### Computed volume per atom and elastic constant C44 for crystals of three elements

Calculations with PBEsol+SOC in the unnamed plane-wave code give the volume per atom and elastic constant C44 of 7 crystals of three elements, collected in the table.

| crystal | structure | volume per atom (Å³) | C44 (GPa) |
|---|---|---|---|
| KMgBi | P4/nmm | 33.2 | 10 |
| MgCuBi | half-Heusler | 21.3 | 33 |
| InAuTe2 | I-42d | 32.5 | 22 |
| GaAuTe2 | I-42d | 29.4 | 27 |
| LiMgBi | half-Heusler | 22.9 | 22 |
| CsMgBi | P4/nmm | 37.5 | 7 |
| LaClO | P4/nmm | 18.9 | 33 |

Averaged over the 4 crystals that contain magnesium, the elastic constant C44 is 18 GPa. The remaining crystals average 27 GPa. A larger volume per atom mostly goes with a lower elastic constant C44. The trend does not hold for GaAuTe2 and LiMgBi. Although the volume per atom of GaAuTe2 is larger (29.4 Å³ versus 22.9 Å³), its elastic constant C44, 27 GPa, is higher than that of LiMgBi, 22 GPa.